Table 1 gives calculated values of minimum direct gaps for 12 crystals that contain cadmium. The calculations used PBE0@PBE and were run in GPAW. The atomic positions and cell shapes had been optimised with PBEsol in advance. The mean atomic mass requires no calculation beyond the formula of each crystal.

```
crystal            structure  mean atomic mass (u)  minimum direct gap (eV)
MgCdSe2                 R-3m                    74                    2.301
ZnCdSe2                   Cm                    84                    2.479
MgZnCd2Te4            P222_1                   103                    2.739
CdPdF6                   R-3                    42                    4.765
ZnCdTe2                  R3m                   108                    2.254
Ba2CdO3                 C2/c                    73                    4.316
ZnCd3Se4               P-43m                    90                    2.348
Cd3Se2S                I-4m2                    88                    2.246
CsCdCl3     cubic perovskite                    70                    4.501
Zn3CdTe4                  Pm                   102                    2.672
ZnCd3Se4                P3m1                    90                    2.269
Cd4HgTe5                 I-4                   129                    1.769
```

CdPdF6 shows the largest minimum direct gap in the table, with 4.765 eV. Cd4HgTe5 lies at the other end, with 1.769 eV. Crystals with a larger minimum direct gap tend to have a lower mean atomic mass. The trend does not hold for MgZnCd2Te4 relative to MgCdSe2. The minimum direct gap is larger for MgZnCd2Te4 (2.739 eV) than for MgCdSe2 (2.301 eV). The mean atomic mass of MgZnCd2Te4 (103 u) is nonetheless higher than that of MgCdSe2 (74 u). A mean minimum direct gap of 2.329 eV is found for the 5 crystals that contain selenium. The other crystals give a mean of 3.288 eV.